Density of states near the Fermi level, change in volume per atom and substitution energy across a set of point defects in crystals that contain copper

For 13 point defects in crystals that contain copper, the table gives the density of states near the Fermi level, change in volume per atom and substitution energy obtained from PBEsol calculations in VASP 6.6.1.

| crystal | crystal structure | defect | DOS within 0.4 eV of the Fermi level (states/eV per atom) | change in volume (%) | substitution energy (eV) |
|---|---|---|---|---|---|
| GaCuSn2O6 | R3 | Hg-doped, cell of 40 atoms | 0.552 | 2.0 | 3.5 |
| CuO | P4_2/mmc | P-doped, cell of 32 atoms | 0.509 | 3.3 | 2.1 |
| LiYCu4 | F-43m | Cd-doped, cell of 24 atoms | 0.495 | 3.1 | 0.2 |
| Cu | fcc | Nb-doped, cell of 27 atoms | 0.444 | 2.8 | 1.5 |
| Al7Cu | P2/m | Pb-doped, cell of 32 atoms | 0.398 | 3.1 | 1.4 |
| Cu3AsSe4 | I-42m | Mg-doped, cell of 32 atoms | 0.391 | 2.2 | -1.5 |
| Al6CuPt | P4/mmm | Ga-doped, cell of 32 atoms | 0.359 | 0.1 | 0.0 |
| Al4CuPt | R-3m | Ga-doped, cell of 24 atoms | 0.344 | 0.0 | 0.2 |
| Cu4SbAs | P4mm | Si-doped, cell of 24 atoms | 0.296 | -0.9 | 0.1 |
| AlCu | P4/mmm | Co-doped, +1.5% biaxial strain in the (001) plane, cell of 32 atoms | 0.261 | -1.7 | -1.4 |
| Al2CuAu | P2_1/m | Pd-doped, cell of 32 atoms | 0.252 | -0.9 | -0.7 |
| Hf2ZnCuSi4 | P-4m2 | Ga-doped, cell of 32 atoms | 0.186 | 0.2 | 0.3 |
| MgCu4Sn | F-43m | Sb-doped, cell of 24 atoms | 0.157 | 0.4 | 0.3 |

Among these crystals, Hg-doped GaCuSn2O6 has the highest density of states near the Fermi level, at 0.552 states/eV per atom, while Sb-doped MgCu4Sn has the lowest, at 0.157 states/eV per atom. Crystals with a larger change in volume per atom mostly have a higher density of states near the Fermi level as well. Compare Sb-doped MgCu4Sn and Si-doped Cu4SbAs. Although the change in volume per atom of Sb-doped MgCu4Sn is larger (0.4 % against -0.9 %), its density of states near the Fermi level (0.157 states/eV per atom) is lower than the 0.296 states/eV per atom of Si-doped Cu4SbAs.

Defect energies here refer to neutral defects, with atoms exchanged with the pure elements.